The 6 crystals that contain magnesium in this table are compared by onset of strong absorption, volume per atom, density and reflectance at 589 nm. The calculations used LAK and were run in VASP.

| crystal | onset of absorption above 10 per μm (eV) | volume per atom (Å³) | density (g/cm³) | reflectance at 589 nm (%) |
|---|---|---|---|---|
| MgO (rock salt) | 6.62 | 9.282 | 3.605 | 6 |
| MgGeP2 (I-42d) | 2.76 | 22.499 | 2.932 | 27 |
| Mg2PN3 (Cmc2_1) | 6.00 | 10.800 | 3.116 | 11 |
| MgSe (rock salt) | 4.39 | 20.754 | 4.132 | 18 |
| Mg4SeO3 (Pm-3m) | 5.34 | 12.606 | 3.691 | 10 |
| Mg4Se3O (Pm-3m) | 4.06 | 18.324 | 3.966 | 17 |

Sorted by volume per atom, the crystals fall roughly into the reverse order by onset of strong absorption. A larger volume per atom usually comes with a lower onset of strong absorption. Compare MgSe (volume per atom 20.754 Å³, onset of strong absorption 4.39 eV) with Mg4Se3O (volume per atom 18.324 Å³, onset of strong absorption 4.06 eV). The volume per atom is larger for MgSe, but the onset of strong absorption is higher, contrary to the tendency. MgO has the highest onset of strong absorption in the table (6.62 eV). The lowest onset of strong absorption is found for MgGeP2 (2.76 eV).